This table gives the volume per atom and density of 14 crystals of space group Amm2, as obtained from r2SCAN calculations carried out in the unnamed plane-wave code. The mean atomic mass in the table is not a result of the calculations. It follows directly from the chemical formula.

| crystal | volume per atom (Å³) | mean atomic mass (u) | density (g/cm³) |
|---|---|---|---|
| Ga4Ag3 | 17.681 | 86.07 | 8.083 |
| K2TiTeO6 | 12.338 | 34.97 | 4.706 |
| CoNi2B3 | 7.797 | 34.79 | 7.410 |
| LiHf2FeO6 | 13.614 | 51.58 | 6.291 |
| ZrTiAl4O10 | 10.642 | 25.44 | 3.969 |
| Sr5CaGeSnO2 | 25.691 | 70.15 | 4.534 |
| RbKBa5Sr | 69.234 | 112.35 | 2.695 |
| ScZrGa2Ge2 | 17.882 | 70.15 | 6.514 |
| Mg6AgSb | 21.862 | 46.93 | 3.565 |
| Na12CuAgHg2O8 | 17.835 | 40.69 | 3.788 |
| Ca4Bi2PN | 26.520 | 77.91 | 4.878 |
| Sr4Bi2PN | 30.931 | 101.68 | 5.458 |
| Zr5HfAl2N2 | 17.357 | 71.66 | 6.855 |
| Ba4Bi2PN | 35.861 | 126.53 | 5.859 |

At the two ends of the range in volume per atom are RbKBa5Sr, with 69.234 Å³, and CoNi2B3, with 7.797 Å³. Looking down the table, one sees that the mean atomic mass mostly follows the volume per atom: crystals with a larger volume per atom usually have a higher mean atomic mass. Mg6AgSb is an exception to this trend: its volume per atom is larger than that of Zr5HfAl2N2 (21.862 Å³ against 17.357 Å³), yet its mean atomic mass is lower (46.93 u against 71.66 u). Sr5CaGeSnO2 and Ga4Ag3 are likewise an exception, since Sr5CaGeSnO2 has the larger volume per atom, 25.691 Å³ compared with 17.681 Å³, but a mean atomic mass that is lower: 70.15 u compared with 86.07 u.